The following table gives the density of states near the Fermi level and Fermi velocity of 11 crystals of space group R-3m that contain sulfur. The values are results of PBE calculations carried out in FLEUR MaX-R8.1. The crystal structures had been relaxed beforehand with PBEsol. Mean atomic masses were obtained from the formulae rather than computed.

| crystal | mean atomic mass (u) | DOS within 0.2 eV of the Fermi level (states/eV per atom) | mean Fermi velocity (×10⁵ m/s) |
|---|---|---|---|
| Cd2TeS | 96 | 0.24 | 5.24 |
| TaVS2 | 74 | 1.02 | 3.30 |
| CuSbS2 | 62 | 0.16 | 4.65 |
| Ag2SeS | 82 | 0.50 | 7.11 |
| LiTiS2 | 30 | 0.55 | 3.42 |
| Ta2CS | 101 | 0.33 | 5.67 |
| NaTiS2 | 34 | 0.61 | 3.16 |
| AuSbS2 | 96 | 0.29 | 7.13 |
| Hg2TeS | 140 | 0.52 | 5.90 |
| Fe2SO | 40 | 1.04 | 2.25 |
| NaVS2 | 35 | 1.04 | 0.81 |

The Fermi velocity and the density of states near the Fermi level broadly run against each other: crystals whose Fermi velocity is higher mostly have a lower density of states near the Fermi level. Ag2SeS and CuSbS2 do not fit the pattern. With 7.11 ×10⁵ m/s, Ag2SeS has a higher Fermi velocity than CuSbS2 with 4.65 ×10⁵ m/s, yet the density of states near the Fermi level of Ag2SeS (0.50 states/eV per atom) is higher than that of CuSbS2 (0.16 states/eV per atom).